**Worked example: the volume per atom and Fermi velocity of crystals with the Heusler structure that contain lead**

For 9 crystals with the Heusler structure that contain lead, the volume per atom and Fermi velocity were computed with r2SCAN. The program used was VASP 6.6.1. The table summarises the results.

\begin{tabular}{lrr}
\hline
crystal & volume per atom (Å³) & mean Fermi velocity (×10⁵ m/s) \\
\hline
CdAg2Pb & 21.5 & 12.5 \\
Li2InPb & 20.6 & 12.4 \\
CdCu2Pb & 18.1 & 11.9 \\
LiAg2Pb & 19.6 & 10.9 \\
Li2CdPb & 19.8 & 10.7 \\
FeCo2Pb & 14.0 & 9.6 \\
Li2MgPb & 19.2 & 8.8 \\
ZnNi2Pb & 14.3 & 6.7 \\
MnCo2Pb & 14.1 & 3.9 \\
\hline
\end{tabular}

Among these crystals, the volume per atom is largest for CdAg2Pb and smallest for FeCo2Pb, with values of 21.5 Å³ and 14.0 Å³ respectively. When we compare Fermi velocity and volume per atom, we find that the two tend to rise together: a higher Fermi velocity mostly goes with a larger volume per atom. The trend does not hold for CdCu2Pb and Li2CdPb. Although the Fermi velocity of CdCu2Pb is higher (11.9 ×10⁵ m/s compared with 10.7 ×10⁵ m/s), its volume per atom of 18.1 Å³ is smaller than the 19.8 Å³ of Li2CdPb. A further exception concerns FeCo2Pb and ZnNi2Pb: FeCo2Pb has the higher Fermi velocity (9.6 ×10⁵ m/s against 6.7 ×10⁵ m/s), yet its volume per atom is smaller than that of ZnNi2Pb (14.0 Å³ against 14.3 Å³). It is useful to divide the table into two groups. For the 4 crystals that contain lithium, the mean volume per atom is 19.8 Å³. For the other crystals it is 16.4 Å³.